Volume per atom, formation energy and density across a set of crystals that contain tantalum

Using MACE at the MACE-MPA-0 level, we computed the volume per atom, formation energy and density of 11 crystals that contain tantalum. The table collects these results. The column with the mean atomic mass comes straight from the formula, not from the calculations.

| crystal | structure | mean atomic mass (u) | volume per atom (Å³) | formation energy (eV/atom) | density (g/cm³) |
|---|---|---|---|---|---|
| Ta2Te5 | I4/mmm | 142.84 | 50.595 | 0.164 | 4.688 |
| Y2TaNbO8 | P-4m2 | 48.30 | 15.264 | -3.270 | 5.255 |
| TaSbO5 | Pmmm | 54.67 | 14.268 | -2.183 | 6.363 |
| TaInSe4 | Cmmm | 101.94 | 26.448 | -0.459 | 6.401 |
| TaZn2N3 | Cmc2_1 | 58.96 | 12.925 | -0.535 | 7.574 |
| TiTaZnSi | Fmmm | 80.57 | 15.178 | -0.290 | 8.815 |
| TaV2 | cubic Laves | 94.28 | 15.140 | -0.127 | 10.341 |
| Ta2CrC3 | Immm | 74.99 | 10.364 | -0.377 | 12.014 |
| TaNbWC3 | Imm2 | 82.29 | 11.061 | -0.339 | 12.354 |
| Ta5CoMo4 | P4/mmm | 134.75 | 16.403 | -0.182 | 13.641 |
| Ta5Nb | P-3m1 | 166.28 | 18.287 | -0.003 | 15.098 |

Crystals with a higher mean atomic mass mostly have a higher formation energy as well, although this is a tendency rather than a strict rule. Compare TaInSe4 with TiTaZnSi. Although TaInSe4 has the higher mean atomic mass of the two (101.94 u against 80.57 u), its formation energy of -0.459 eV/atom is lower than the -0.290 eV/atom of TiTaZnSi. The formation energy ranges from -3.270 eV/atom for Y2TaNbO8 to 0.164 eV/atom for Ta2Te5.